# Calculated values of outward shift of the neighbours, maximum shift of a host atom, defect formation energy and maximum gap near the Fermi level for point defects in crystals that contain titanium

For 17 point defects in crystals that contain titanium, the outward shift of the neighbours, maximum shift of a host atom, defect formation energy and maximum gap near the Fermi level were calculated with PBEsol using the unnamed plane-wave code, and the results are given in the table.

| crystal | crystal structure | defect | mean outward shift of neighbours (Å) | max. shift of a host atom (Å) | defect formation energy (eV) | max. gap near the Fermi level (eV) |
|---|---|---|---|---|---|---|
| ZrHf2TiO8 | I-4 | Hf-on-Ti antisite, cell of 48 atoms | 0.1 | 0.14 | −0.91 | 3.4 |
| Ti2SiGeO8 | C2 | O vacancy (site 1 of 4), cell of 23 atoms | −0.3 | 0.70 | 3.68 | 3.3 |
| Zr2HfTiO8 | C222 | Hf-on-Zr antisite, cell of 36 atoms | 0.0 | 0.02 | −0.16 | 3.0 |
| ZrHfTiGeO8 | I-4 | Ge vacancy, cell of 59 atoms | 0.2 | 0.28 | 11.52 | 2.5 |
| MgTiO3 | C2/m | O vacancy (4-fold site), cell of 29 atoms | 0.0 | 0.10 | 5.67 | 2.5 |
| SrTiO3 | P6_3/mmc | Ti vacancy (site 1 of 2), cell of 29 atoms | 0.1 | 0.46 | 14.34 | 2.4 |
| SrTiGeO5 | P2_1/c | O vacancy (site 3 of 5), cell of 31 atoms | 0.0 | 0.27 | 3.52 | 2.2 |
| HfTiPb2O6 | P4mm | Ti vacancy, cell of 39 atoms | −0.2 | 1.41 | 12.38 | 2.2 |
| ZrTi3O8 | Pmm2 | Zr vacancy, cell of 47 atoms | 0.4 | 1.13 | 13.32 | 2.0 |
| Ti3VO8 | Cm | O vacancy (site 7 of 8), cell of 35 atoms | 0.1 | 0.22 | 4.90 | 2.0 |
| KLaTi2O6 | Amm2 | K vacancy, cell of 39 atoms | 0.0 | 0.07 | 4.19 | 1.9 |
| TiSnPb2O6 | P4mm | Pb-on-Sn antisite, cell of 40 atoms | 0.1 | 0.10 | 2.87 | 1.8 |
| NaTi2BiO6 | R3 | Bi vacancy, cell of 39 atoms | 0.1 | 0.37 | 5.48 | 1.6 |
| ZrTiPb2O6 | Pmm2 | O vacancy (next to 2 Zr), cell of 29 atoms | 0.0 | 0.15 | 5.15 | 1.3 |
| ZrTi2Pb3O9 | Cm | Ti vacancy (6-fold site), cell of 29 atoms | 0.2 | 1.17 | 12.13 | 0.7 |
| TiPBr | – | P-on-Ti antisite, sheet, cell of 36 atoms | 0.1 | 0.14 | 1.97 | 0.7 |
| TiPtGe | R3m | Pt-on-Ge antisite, −0.5% biaxial strain in the (111) plane, cell of 24 atoms | 0.1 | 0.13 | 2.42 | 0.3 |

- The maximum shift of a host atom is largest for the Ti vacancy in HfTiPb2O6 (1.41 Å) and smallest for the Hf-on-Zr antisite in Zr2HfTiO8 (0.02 Å).
- In most cases, the defect formation energy is higher where the maximum shift of a host atom is larger.
- One deviation is seen for the O vacancy in SrTiGeO5 compared with the O vacancy in MgTiO3: the maximum shift of a host atom is larger for the O vacancy in SrTiGeO5 (0.27 Å) than for the O vacancy in MgTiO3 (0.10 Å), whereas the defect formation energy of the O vacancy in SrTiGeO5 (3.52 eV) is lower than that of the O vacancy in MgTiO3 (5.67 eV).
- For the remaining crystals the mean maximum shift of a host atom is 0.31 Å, whereas for the 4 crystals that contain lead it is 0.71 Å.

The defects are treated as neutral, and their energies refer to atoms exchanged with the pure elements.